Here we report the density and elastic constant C13 for 8 crystals of space group P4/mmm, all calculated with PBE using the unnamed code.

| crystal | density (g/cm³) | C13 (GPa) |
|---|---|---|
| CoRuSi4 | 5.413 | 159.3 |
| LiZnCu2 | 6.516 | 73.8 |
| MgIn3 | 5.968 | 28.6 |
| K2TaVO6 | 5.524 | 80.6 |
| Na4Mg2CS2 | 1.931 | 12.8 |
| Sr2NbAlO6 | 5.268 | 95.3 |
| Cs2ZrBr2F4 | 3.910 | 2.2 |
| BaSrPb2O6 | 7.588 | 47.7 |

BaSrPb2O6 has the highest density in the table, at 7.588 g/cm³, and Na4Mg2CS2 has the lowest, at 1.931 g/cm³. The density and the elastic constant C13 show no clear relation in this table.